Listed below are mean nearest-neighbour distance and density of 8 crystals of space group P-3m1. All values were calculated with PBE using CP2K 2026.2. Not all of these crystals are necessarily possible to make, which these calculations cannot show, and some exist only on paper.

| crystal | mean nearest-neighbour distance (Å) | density (g/cm³) |
|---|---|---|
| Ca2MgF6 | 2.26 | 3.102 |
| TiAlWC | 2.28 | 8.310 |
| Ti4Al2CN | 2.28 | 4.141 |
| Zr3CN2 | 2.31 | 6.894 |
| HfNbAlC | 2.39 | 8.197 |
| NiPt2Si6 | 2.42 | 7.374 |
| RuRe | 2.67 | 16.569 |
| Ta2W | 2.80 | 17.422 |

Broadly, density rises with mean nearest-neighbour distance. NiPt2Si6 and TiAlWC go against this tendency. The mean nearest-neighbour distance of NiPt2Si6 is 2.42 Å and that of TiAlWC is 2.28 Å, but the density of NiPt2Si6, 7.374 g/cm³, is lower than that of TiAlWC, 8.310 g/cm³. The density is highest for Ta2W and lowest for Ca2MgF6.